### Comparison of electron affinity and band gap across films that contain zinc

Calculations with PBEsol in CP2K were carried out for 7 films that contain zinc, and the resulting electron affinity and band gap are tabulated below. The geometries were taken from an earlier relaxation carried out with HSE06.

| crystal | crystal structure | film | electron affinity (eV) | band gap (eV) |
|---|---|---|---|---|
| Sr2ZnBiP(010) | P2_1/m | 6.7 Å | 3.19 | 0.690 |
| SrZnO2(010) | Pnma | 6.6 Å | 3.27 | 1.771 |
| TaZn2N3(100) | Cmc2_1 | 9.7 Å | 3.42 | 2.291 |
| ZnCd4Te4Se(100) | I-4m2 | 9.0 Å | 3.88 | 1.354 |
| Zn2GeSnAs4(100) | I-4 | 11.5 Å | 4.34 | 0.514 |
| MgZn2P2(11-20) | P-3m1 | 5.9 Å | 4.58 | 0.554 |
| ZnAl4As4Se(11-20) | R3m | 6.0 Å | 4.81 | 0.392 |

As a rule, though not without exceptions, the band gap is smaller for those crystals whose electron affinity is larger. The trend does not hold for TaZn2N3(100) and Sr2ZnBiP(010): although TaZn2N3(100) has the larger electron affinity of the two (3.42 eV against 3.19 eV), its band gap of 2.291 eV is larger than the 0.690 eV of Sr2ZnBiP(010). The band gap ranges from 0.392 eV for ZnAl4As4Se(11-20) to 2.291 eV for TaZn2N3(100).